Here we report calculated maximum gap near the Fermi level and change in volume per atom for 11 point defects in crystals that contain oxygen. All values come from PBEsol calculations run in VASP 6.6.1.

| crystal | crystal structure | defect | max. gap near the Fermi level (eV) | change in volume (%) |
|---|---|---|---|---|
| Y2O3 | R-3c | La-doped, cell of 30 atoms | 4.21 | 1.466 |
| SrTiO3 | cubic perovskite | Y-doped, cell of 40 atoms | 2.01 | −0.592 |
| KYSO | Pmm2 | 12.5% Cl | 1.63 | 4.095 |
| BPO4 | I-4 | Hg-doped, cell of 48 atoms | 4.04 | 4.914 |
| Cu2O | Pn-3m | 12.5% N | 0.56 | −0.496 |
| Ga2O3 | R-3c | 12.5% Zr | 2.59 | 6.638 |
| BaTiO3 | P4mm | Rb-doped, cell of 40 atoms | 1.96 | 0.995 |
| SnSiO4 | Cmmm | Ga-doped, +2% biaxial strain in the (001) plane, cell of 24 atoms | 2.13 | −1.611 |
| MgAl2O4 | Imma | 12.5% F | 3.47 | 5.082 |
| La2SO2 | P-3m1 | Cd-doped, cell of 30 atoms | 2.88 | −0.615 |
| BiSbO4 | Cmmm | F-doped, cell of 24 atoms | 0.67 | 1.905 |

We find no clear relation between the change in volume per atom and the maximum gap near the Fermi level in this table. Looking at the maximum gap near the Fermi level, the largest value belongs to La-doped Y2O3 (4.21 eV) and the smallest to Cu2O with 12.5% N (0.56 eV).